For 6 crystals that contain bismuth, the table gives the minimum direct gaps obtained from LAK calculations in VASP 6.6.1. The crystal structures had been relaxed with PBE+D3(BJ) before these calculations. The mean atomic mass is not a calculated result but follows from the formula.

| crystal | mean atomic mass (u) | minimum direct gap (eV) |
|---|---|---|
| Bi2TeSe2 (R-3m) | 140.70 | 1.0 |
| AgBiH4O4 (P2/m) | 38.49 | 1.4 |
| Bi2Se3 (R-3m) | 130.97 | 0.7 |
| Bi2Te3 (R-3m) | 160.15 | 0.6 |
| BiSbS3 (R3m) | 85.38 | 0.9 |
| Bi2S3 (R-3m) | 102.83 | 1.2 |

- Taken over the whole table, a smaller minimum direct gap is mostly found together with a higher mean atomic mass.
- The tendency does not hold for Bi2TeSe2 and Bi2Se3. Of the two, Bi2TeSe2 has the higher mean atomic mass (140.70 u against 130.97 u), while its minimum direct gap is larger: 1.0 eV against 0.7 eV.
- For Bi2S3 1.2 eV, Bi2Se3 0.7 eV, Bi2Te3 0.6 eV, which differ only in one element taken further down its group, the minimum direct gap goes down at each step.
- Among these crystals, AgBiH4O4 has the largest minimum direct gap, at 1.4 eV, while Bi2Te3 has the smallest, at 0.6 eV.